Crystals that contain oxygen and their minimum direct gaps

We calculated the minimum direct gaps of 10 crystals that contain oxygen with mBJ, using VASP, and the results are listed below. The geometries come from an earlier relaxation with PBEsol. The mean atomic mass column is not computed by the method. It is fixed by the formula of each crystal.

| crystal | mean atomic mass (u) | minimum direct gap (eV) |
|---|---|---|
| La2YAu3O6 (C2/m) | 87.8 | 3.419 |
| PbZrO3 (cubic perovskite) | 69.3 | 3.486 |
| Sr2HfSnO6 (P4/m) | 56.8 | 5.494 |
| Ca5Se4O (I4/mmm) | 53.2 | 2.654 |
| SnTeO4 (Cmmm) | 51.7 | 2.357 |
| Zr2HfTiO8 (C222) | 44.7 | 4.012 |
| TaVO5 (Cm) | 44.6 | 2.580 |
| HfSi2GeO8 (Pm) | 36.3 | 3.686 |
| ScAlCu2O4 (P2/m) | 32.9 | 2.299 |
| Mg3Zn2O5 (I4/mmm) | 28.4 | 5.236 |

Knowing the minimum direct gap of one of these crystals tells you little about its mean atomic mass. The largest minimum direct gap in the table belongs to Sr2HfSnO6 (5.494 eV). The smallest minimum direct gap belongs to ScAlCu2O4 (2.299 eV). Crystals that contain hafnium (3 of them) have a mean minimum direct gap of 4.397 eV, whereas the other crystals average 3.147 eV.